Density, mean nearest-neighbour distance and minimum direct gap for a set of crystals that contain barium

For 18 crystals that contain barium, the density, mean nearest-neighbour distance and minimum direct gap were calculated with r2SCAN. The calculations were run in GPAW 26.7.0, and the results are collected in the table below.

\begin{tabular}{lrrrr}
\hline
crystal & structure & density (g/cm³) & mean nearest-neighbour distance (Å) & minimum direct gap (eV) \\
\hline
Ba3WS6 & Fm-3m & 4.47 & 2.6928 & 0.361 \\
BaCd2As2 & P-3m1 & 6.13 & 2.8664 & 0.653 \\
Ba2NF & R-3m & 5.54 & 2.8057 & 1.194 \\
Ba2PCl & R-3m & 3.96 & 3.2415 & 1.428 \\
Ba2ZnTeO6 & Fm-3m & 6.93 & 2.1422 & 1.603 \\
Ba2InSbO6 & Fm-3m & 7.08 & 2.1922 & 1.700 \\
Ba2SO & Pmma & 5.05 & 2.8929 & 1.704 \\
Ba2NbInO6 & P4/mmm & 6.63 & 2.1831 & 1.811 \\
BaCaFeH6 & F-43m & 3.76 & 1.8503 & 1.837 \\
Ba3PtO4 & I4/mmm & 7.55 & 2.3144 & 2.088 \\
Ba2ScTaO6 & Amm2 & 7.00 & 2.1510 & 2.118 \\
BaH2 & fluorite & 3.63 & 2.7447 & 2.363 \\
BaMgTeSe & R3m & 4.88 & 3.0393 & 2.374 \\
Ba2TiSnO6 & Amm2 & 6.53 & 2.1318 & 3.280 \\
Ba2LuNbO6 & Fm-3m & 7.18 & 2.2096 & 3.529 \\
BaSr2Hf3O9 & P4/mmm & 7.72 & 2.2338 & 4.530 \\
BaMoO4 & I4\_1/a & 4.89 & 1.9293 & 4.539 \\
Ba2SiO4 & Pnma & 5.37 & 1.9395 & 5.316 \\
\hline
\end{tabular}

The density ranges from 3.63 g/cm³ for BaH2 to 7.72 g/cm³ for BaSr2Hf3O9. The density does not follow the mean nearest-neighbour distance in any evident way. A mean density of 6.54 g/cm³ is found for the 11 crystals that contain oxygen. The rest of the table gives a mean of 4.62 g/cm³.